**How crystals that contain lanthanum compare in volume per atom and density**

For 13 crystals that contain lanthanum, the volume per atom and density were calculated with SevenNet-l3i5 in SevenNet 0.13.0, and the table gathers the results. Mean atomic masses are fixed by the formula alone and are not outputs of the calculations.

| crystal | volume per atom (Å³) | mean atomic mass (u) | density (g/cm³) |
|---|---|---|---|
| La2MgCrO6 (R-3) | 12.1 | 45.01 | 6.152 |
| La2VCrO6 (P4/mmm) | 12.3 | 47.68 | 6.432 |
| LaYAl2O6 (Pm) | 12.7 | 37.78 | 4.957 |
| La3Ti2N3O4 (I-4m2) | 13.5 | 51.54 | 6.337 |
| KLaZr2O6 (Pmma) | 14.4 | 45.64 | 5.260 |
| LaNbO4 (Cmmm) | 15.2 | 49.30 | 5.383 |
| LaMn2Si2 (I4/mmm) | 17.1 | 60.99 | 5.908 |
| LaTaPb2O6 (Amm2) | 18.7 | 83.03 | 7.391 |
| LaTiTeO2 (P4/mmm) | 18.9 | 69.28 | 6.077 |
| LaAlSe3 (cubic perovskite) | 24.0 | 80.56 | 5.577 |
| Ba3LaSi8 (Cmmm) | 24.4 | 64.63 | 4.405 |
| La3Mg (Cu3Au type) | 33.7 | 110.26 | 5.433 |
| La2Te2S (P-3m1) | 36.2 | 113.02 | 5.178 |

Sorting the table by mean atomic mass reveals a broad trend: crystals with a higher mean atomic mass mostly have a larger volume per atom too. LaTaPb2O6 and Ba3LaSi8 do not fit the pattern. The mean atomic mass of LaTaPb2O6, 83.03 u, is higher than that of Ba3LaSi8, 64.63 u, but its volume per atom is smaller: 18.7 Å³ versus 24.4 Å³.